For 19 crystals that contain titanium, the table gives the Fermi velocity and net spin moment per atom. These are calculated values, obtained with PBE in FLEUR. Note the difference in origin: the mean atomic mass follows from the formula, while the other values were calculated.

| crystal | structure | mean Fermi velocity (×10⁵ m/s) | net moment per atom (μB) | mean atomic mass (u) |
|---|---|---|---|---|
| TiMnCo2 | Heusler | 3.0 | 1.24 | 55 |
| TiFeCoPt | P4mm | 2.1 | 0.85 | 89 |
| TiAlCoMo | F-43m | 2.4 | 0.72 | 57 |
| TiFeCoCu | P4mm | 2.1 | 0.68 | 57 |
| TiCo3 | Cu3Au type | 2.4 | 0.66 | 56 |
| TiCrN2 | P4/mmm | 5.4 | 0.62 | 32 |
| TiAg3 | Cu3Au type | 2.4 | 0.53 | 93 |
| TiSn | P-3m1 | 2.6 | 0.52 | 83 |
| TiFeNiPt | Pmmm | 3.2 | 0.46 | 89 |
| TiAu | Pmma | 3.0 | 0.45 | 122 |
| TiCu | CsCl type | 3.0 | 0.43 | 56 |
| TiCrC2 | P4/mmm | 2.8 | 0.31 | 31 |
| Ti2AlCu | P4/mmm | 3.0 | 0.26 | 47 |
| TiCu | Pmma | 2.5 | 0.15 | 56 |
| Ti2AlCo | P4/mmm | 1.9 | 0.14 | 45 |
| TiCrC | P3m1 | 1.7 | 0.12 | 37 |
| Ti2MnCo | P4/mmm | 2.8 | 0.04 | 52 |
| TiAu3 | I4/mmm | 3.4 | 0.04 | 160 |
| Ti3Ag | Cu3Au type | 1.6 | 0.00 | 63 |

If we sort the crystals by net spin moment per atom, their mean atomic mass follows no clear pattern. Of all the crystals in the table, TiMnCo2 has the largest net spin moment per atom, 1.24 μB, and Ti3Ag the smallest, 0.00 μB. The 7 crystals that contain cobalt have a mean net spin moment per atom of 0.62 μB, the others one of 0.32 μB. Keep in mind that such calculations cannot show whether every one of these crystals can be made, and some are known only on paper.